# Films with (001) faces and their calculated mean nearest-neighbour distance, ionisation energy, electron affinity and surface energy

Listed below are the mean nearest-neighbour distance, ionisation energy, electron affinity and surface energy of 14 films with (001) faces, as calculated using PBEsol and the VASP 6.6.1 code.

| crystal | crystal structure | film | mean nearest-neighbour distance (Å) | ionisation energy (eV) | electron affinity (eV) | surface energy (J/m²) |
|---|---|---|---|---|---|---|
| KCl(001) | rock salt | 15.6 Å | 3.110 | 6.244 | 1.23 | 0.131 |
| PbS(001) | rock salt | 15.0 Å | 2.825 | 4.281 | 3.63 | 0.277 |
| MgSe(001) | rock salt | 16.3 Å | 2.682 | 5.285 | 3.43 | 0.410 |
| CdS(001) | rock salt | 10.8 Å | 2.650 | 5.213 | 4.90 | 0.374 |
| NaLaO2(001) | I4_1/amd | 11.4 Å | 2.373 | 3.230 | 1.12 | 0.502 |
| ScInN2(001) | I4_1/amd | 4.5 Å | 2.192 | 3.876 | 3.84 | 1.076 |
| Zr2N2O(001) | Pnma | 16.8 Å | 2.126 | 4.883 | 4.09 | 2.155 |
| MgZnO2(001) | I4_1/amd | 4.3 Å | 2.108 | 4.603 | 3.37 | 0.854 |
| HfPbO3(001) | Pnma | 5.8 Å | 2.048 | 5.471 | 1.91 | 0.786 |
| BaCuO2(001) | Cmcm | 8.0 Å | 2.044 | 3.690 | 3.08 | 0.606 |
| In2O3(001) | C2/c | 7.9 Å | 2.032 | 6.381 | 4.98 | 0.880 |
| ZrTiO4(001) | P2/c | 5.1 Å | 1.939 | 5.984 | 3.34 | 1.097 |
| Al4SiO8(001) | C2/m | 22.1 Å | 1.769 | 6.599 | 4.01 | 1.887 |
| SiO2(001) | P4_12_12 | 5.2 Å | 1.572 | 7.629 | 4.29 | 2.062 |

In general, a larger mean nearest-neighbour distance is accompanied by a lower surface energy. Not all crystals follow this pattern. The mean nearest-neighbour distance is larger for ScInN2(001) (2.192 Å) than for BaCuO2(001) (2.044 Å), whereas the surface energy of ScInN2(001) (1.076 J/m²) is higher than that of BaCuO2(001) (0.606 J/m²).

The mean nearest-neighbour distance ranges from 1.572 Å for SiO2(001) to 3.110 Å for KCl(001). Comparable values of the mean nearest-neighbour distance (2.126 Å for Zr2N2O(001), 2.108 Å for MgZnO2(001)) are accompanied by distinctly different values of the surface energy (2.155 J/m² and 0.854 J/m²).